Computed values for crystals that contain tantalum: mean nearest-neighbour distance and formation energy

With PBEsol in VASP 6.6.1, the mean nearest-neighbour distance and formation energy were calculated for 16 crystals that contain tantalum. The results are listed in the table. The mean atomic mass is fixed by the formula. It is not obtained from the calculations.

```
crystal      structure  mean atomic mass (u)  mean nearest-neighbour distance (Å)  formation energy (eV/atom)
HfTa3O8           Pmmm                  70.8                                2.024                      -2.873
Na3TaNb2O9          Cm                  38.6                                2.037                      -2.631
TiTaGe2O6       P4/mmm                  47.0                                2.055                      -2.035
TaV4N5           P-6m2                  45.5                                2.072                      -1.349
Ta2Nb2CN3         Cmmm                  75.2                                2.173                      -1.056
Ti3Ta3Al2C4      P-3m1                  65.7                                2.246                      -0.778
Ta3GeN            Cmcm                 125.9                                2.249                      -0.743
TaMnSi           P-62m                  88.0                                2.434                      -0.609
ZrTaPC          P4/mmm                  78.8                                2.413                      -0.546
LaTaCd2N4        I-4m2                  75.1                                2.207                      -0.491
TaVWC2             R3m                  88.0                                2.106                      -0.413
TaAs2           I4/mmm                 110.3                                2.760                      -0.319
TaNb4C5           Amm2                  61.3                                2.255                      -0.220
TaNbRe2           C2/m                 161.6                                2.728                      -0.174
TaW2            I4/mmm                 182.9                                2.744                      -0.114
TaW2              Fmmm                 182.9                                2.728                      -0.072
```

The formation energy and the mean nearest-neighbour distance tend to rise together. A higher formation energy is mostly found with a larger mean nearest-neighbour distance. Against this tendency, the mean nearest-neighbour distance of TaVWC2 (2.106 Å) is smaller than that of Ta3GeN (2.249 Å), although TaVWC2 has a higher formation energy (-0.413 eV/atom against -0.743 eV/atom). The tendency is likewise broken by TaW2 (Fmmm) and TaAs2. For TaW2 (Fmmm), a formation energy of -0.072 eV/atom is obtained. For TaAs2, -0.319 eV/atom is obtained. So TaW2 (Fmmm) has the higher formation energy. Its mean nearest-neighbour distance of 2.728 Å is still smaller than that of TaAs2 (2.760 Å). At the top of the range in mean nearest-neighbour distance stands TaAs2, with 2.760 Å. At the bottom stands HfTa3O8, with 2.024 Å. The calculations leave open whether all of these crystals can be made. Some are known only on paper.